**Table: density of states near the Fermi level and work function of films with (100) faces**

The table lists density of states near the Fermi level and work function for 6 films with (100) faces, calculated with PW91 in SIESTA 5.4.2. The crystal structures had been relaxed with LDA before these calculations.

| crystal | crystal structure | film | DOS within 0.2 eV of the Fermi level (states/eV per atom) | work function (eV) |
|---|---|---|---|---|
| Si2Ge3C(100) | Imm2 | 5.5 Å | 0.381 | 4.84 |
| NiPtSiGe(100) | P2_1 | 10.8 Å | 0.389 | 4.69 |
| NiCu4(100) | C2/m | 10.7 Å | 0.483 | 4.51 |
| TiTaSi4(100) | Pmma | 3.6 Å | 0.688 | 4.27 |
| La3Sn7(100) | Cmmm | 6.8 Å | 0.596 | 3.47 |
| Zr6CN5(100) | C2/m | 9.7 Å | 0.328 | 2.15 |

Knowing the work function of a crystal here says little about its density of states near the Fermi level. The 3 crystals that contain silicon have a mean work function of 4.60 eV. The others average 3.38 eV.